## Progress table: maximum gap near the Fermi level and maximum atomic spin moment of point defects in crystals that contain aluminium

This report covers 10 point defects in crystals that contain aluminium. For each of them I calculated the maximum gap near the Fermi level and maximum atomic spin moment with rev-vdW-DF2 in VASP, and the table gives the values.

```
crystal    crystal structure                               defect  max. gap near the Fermi level (eV)  max. spin moment of an atom (μB)
AlClO                   Pmmn            P-doped, cell of 24 atoms                                 3.0                              0.29
AlHO2                 Cmc2_1          H vacancy, cell of 31 atoms                                 5.1                              0.49
ScAlCl6                   R3  Cl-on-Al antisite, cell of 32 atoms                                 1.5                              0.49
AlB3N4                    Pm           Ge-doped, cell of 32 atoms                                 1.0                              0.23
Al2GaBN4                  Pm          B vacancy, cell of 31 atoms                                 2.6                              0.21
AlPS4                   I222                              4.17% I                                 1.1                              0.21
AlBN2                     Cm          B vacancy, cell of 31 atoms                                 2.3                              0.61
CrAlCl2O2               Pmm2           Co-doped, cell of 24 atoms                                 0.6                              2.66
ScAlSe3                 P3m1           Sn-doped, cell of 35 atoms                                 1.1                              0.15
AlPSe4                  I222   Se-on-P antisite, cell of 36 atoms                                 0.9                              0.11
```

Of the crystals in the table, the H vacancy in AlHO2 has the largest maximum gap near the Fermi level (5.1 eV) and Co-doped CrAlCl2O2 the smallest maximum gap near the Fermi level (0.6 eV). I see no clear relation between maximum atomic spin moment and maximum gap near the Fermi level in this table.